**Work function, density of states near the Fermi level and net spin moment per atom calculated for films that contain iron**

Listed here are 16 films that contain iron together with their work function, density of states near the Fermi level and net spin moment per atom, which were obtained from PBE calculations in Quantum ESPRESSO. Structural relaxation had been carried out separately with PBEsol, prior to the calculations reported here.

| crystal | crystal structure | film | work function (eV) | DOS within 0.2 eV of the Fermi level (states/eV per atom) | net moment per atom (μB) |
|---|---|---|---|---|---|
| Fe3Ni(111) | Cu3Au type | 8.1 Å | 5.0 | 1.17 | 2.10 |
| Fe2Ni3(100) | – | 7 Å, Fe at the surface | 4.3 | 1.03 | 1.54 |
| In2Fe3Rh5(110) | – | 10 Å, In at the surface | 4.3 | 0.66 | 1.31 |
| FeCo(110) | – | 10 Å, Fe at the surface | 4.9 | 0.62 | 2.24 |
| CrFe2(001) | Fmmm | 17.8 Å | 4.7 | 1.01 | 1.30 |
| FeRh(110) | – | 10 Å, Fe at the surface | 4.8 | 0.82 | 2.12 |
| FeNiAs2(11-20) | – | 7 Å, Fe at the surface | 4.9 | 0.76 | 0.36 |
| Fe3Ni2Mo3(111) | – | 8 Å, Mo at the surface | 5.2 | 1.13 | 0.55 |
| FePt(110) | P4/mmm | 11.4 Å | 4.9 | 0.80 | 1.67 |
| FeNi3Pt(100) | – | 7 Å, Pt at the surface | 5.1 | 1.10 | 1.02 |
| FeNiPt2(110) | Pmmm | 8.6 Å | 5.2 | 1.06 | 1.11 |
| Fe3Co5Pt2(110) | – | 10 Å, Pt at the surface | 5.3 | 0.88 | 1.76 |
| FeCoPt(100) | Imm2 | 6.6 Å | 4.5 | 1.02 | 1.71 |
| Fe3Ni2Pt3(111) | – | 8 Å, Pt at the surface | 5.2 | 0.80 | 1.31 |
| Fe3Pt(111) | Cu3Au type | 8.5 Å | 4.9 | 1.16 | 2.16 |
| FeCoNi(11-20) | P3m1 | 6.1 Å | 4.3 | 1.19 | 1.74 |

The smallest net spin moment per atom is found for FeNiAs2(11-20) (0.36 μB), the largest net spin moment per atom for FeCo(110) (2.24 μB). Within this set, the work function does not follow the net spin moment per atom in any obvious way. The 8 crystals that contain nickel have a mean net spin moment per atom of 1.22 μB, compared with 1.78 μB for the rest.